**Crystals of space group P4/mmm: mean nearest-neighbour distance, lattice parameter c and band gap**

Calculations with PBE+D2 in Quantum ESPRESSO gave the mean nearest-neighbour distance, lattice parameter c and band gap of 7 crystals of space group P4/mmm, which are listed here. The mean atomic mass is not a calculated result but follows from the formula.

```json
[
  {"crystal": "Mg2TeSe", "mean nearest-neighbour distance (Å)": 2.85, "c (Å)": 5.708, "mean atomic mass (u)": 63.8, "band gap (eV)": 0.731},
  {"crystal": "LiAsSe2", "mean nearest-neighbour distance (Å)": 2.64, "c (Å)": 5.287, "mean atomic mass (u)": 60.0, "band gap (eV)": 0.000},
  {"crystal": "YInN2", "mean nearest-neighbour distance (Å)": 2.40, "c (Å)": 4.800, "mean atomic mass (u)": 57.9, "band gap (eV)": 0.000},
  {"crystal": "ScTiCu2", "mean nearest-neighbour distance (Å)": 2.70, "c (Å)": 6.341, "mean atomic mass (u)": 55.0, "band gap (eV)": 0.000},
  {"crystal": "YAlN2", "mean nearest-neighbour distance (Å)": 2.29, "c (Å)": 4.582, "mean atomic mass (u)": 36.0, "band gap (eV)": 0.333},
  {"crystal": "V2CN", "mean nearest-neighbour distance (Å)": 2.06, "c (Å)": 4.124, "mean atomic mass (u)": 32.0, "band gap (eV)": 0.000},
  {"crystal": "ScAlN2", "mean nearest-neighbour distance (Å)": 2.16, "c (Å)": 4.338, "mean atomic mass (u)": 25.0, "band gap (eV)": 0.739}
]
```

The mean nearest-neighbour distance is mostly larger where the lattice parameter c is larger, though not in every case. The tendency does not hold for ScTiCu2 and Mg2TeSe. Although ScTiCu2 has the larger lattice parameter c, 6.341 Å compared with 5.708 Å, its mean nearest-neighbour distance of 2.70 Å is smaller than the 2.85 Å of Mg2TeSe. The largest mean nearest-neighbour distance in the table belongs to Mg2TeSe, at 2.85 Å. The smallest mean nearest-neighbour distance belongs to V2CN, at 2.06 Å.